### Computed band gaps across crystals of space group Cm that contain oxygen

For 7 crystals of space group Cm that contain oxygen, the band gaps were calculated with PBE using VASP, and the results are collected in the following table. Unlike the other columns, the mean atomic mass is not calculated but follows directly from the formula.

| crystal | band gap (eV) | mean atomic mass (u) |
|---|---|---|
| MgO | 2.72 | 20 |
| ZrTiAl2O7 | 2.53 | 28 |
| Na3LaO3 | 1.65 | 37 |
| HfSn3O8 | 2.09 | 55 |
| La2SnO4 | 1.83 | 66 |
| HfO2 | 4.62 | 70 |
| TaBi3O7 | 1.91 | 84 |

Among these crystals, the largest band gap belongs to HfO2 (4.62 eV) and the smallest band gap to Na3LaO3 (1.65 eV). Judging from these values, mean atomic mass and band gap are not related in any evident manner. It is common for PBE to give band gaps smaller than those measured.